Mean nearest-neighbour distance, band gap and formation energy for crystals of space group R3m that contain sulfur

Each of the 7 crystals of space group R3m that contain sulfur below appears with its mean nearest-neighbour distance, band gap and formation energy, computed with LDA in SIESTA.

| crystal | mean nearest-neighbour distance (Å) | band gap (eV) | formation energy (eV/atom) |
|---|---|---|---|
| Mg5Se2S3 | 2.465 | 2.701 | -1.42 |
| TiSeS | 2.457 | 0.000 | -1.23 |
| Zn5TeSe2S2 | 2.386 | 0.348 | -0.59 |
| Cd5TeSe2S2 | 2.571 | 0.000 | -0.52 |
| InCdSbS | 2.599 | 0.000 | -0.32 |
| Hg5TeSe2S2 | 2.599 | 0.000 | -0.23 |
| Hg5Te4S | 2.676 | 0.000 | -0.14 |

Among these crystals, the largest mean nearest-neighbour distance belongs to Hg5Te4S, at 2.676 Å, and the smallest to Zn5TeSe2S2, at 2.386 Å. Crystals with a higher formation energy mostly have a larger mean nearest-neighbour distance as well. This does not hold for Zn5TeSe2S2 and Mg5Se2S3. The formation energy of Zn5TeSe2S2 is higher (-0.59 eV/atom against -1.42 eV/atom), while its mean nearest-neighbour distance is smaller (2.386 Å against 2.465 Å). The mean nearest-neighbour distance rises steadily along Zn5TeSe2S2 2.386 Å, Cd5TeSe2S2 2.571 Å, Hg5TeSe2S2 2.599 Å, where a single element is replaced by the next one down its group.